For 14 crystals that contain sodium, the table gives the volume per atom, minimum direct gap and density as calculated with PBE. The calculations were run in VASP. I added the mean atomic mass for comparison. It comes from the formula, not from the calculations.

\begin{tabular}{lrrrrr}
\hline
crystal & structure & mean atomic mass (u) & volume per atom (Å³) & minimum direct gap (eV) & density (g/cm³) \\
\hline
NaLi7O4 & P-43m & 11.30 & 9.11 & 4.44 & 2.058 \\
Na3BrCl2 & P-6m2 & 36.63 & 24.81 & 3.87 & 2.451 \\
Na2Se & P6\_3/mmc & 41.65 & 23.30 & 1.09 & 2.968 \\
RbNaGeF6 & P3m1 & 32.79 & 17.02 & 5.66 & 3.198 \\
Na2ZrWCl6 & P-3m1 & 53.37 & 25.81 & 0.51 & 3.434 \\
NaInS2 & R-3m & 50.48 & 21.58 & 2.01 & 3.885 \\
NaNb2HO6 & R3 & 30.58 & 12.27 & 2.91 & 4.139 \\
NaLaSn2O6 & C2/m & 49.53 & 18.16 & 2.40 & 4.529 \\
NaInSe2 & R-3m & 73.94 & 24.92 & 1.12 & 4.926 \\
NaBiS2 & Fdd2 & 74.02 & 24.46 & 1.35 & 5.025 \\
Na2TiWO6 & R3 & 37.37 & 11.65 & 2.25 & 5.327 \\
NaSrLaTeO6 & F-43m & 47.31 & 13.60 & 3.01 & 5.777 \\
NaBiTeSe & R3m & 109.64 & 30.55 & 1.31 & 5.959 \\
NaTaO3 & Pnma & 50.39 & 12.13 & 2.62 & 6.896 \\
\hline
\end{tabular}

As a rule, a higher mean atomic mass goes with a larger volume per atom in this table, with some exceptions. NaTaO3 and Na3BrCl2 go against this. The mean atomic mass of NaTaO3 is higher (50.39 u against 36.63 u), but its volume per atom is smaller than that of Na3BrCl2 (12.13 Å³ against 24.81 Å³).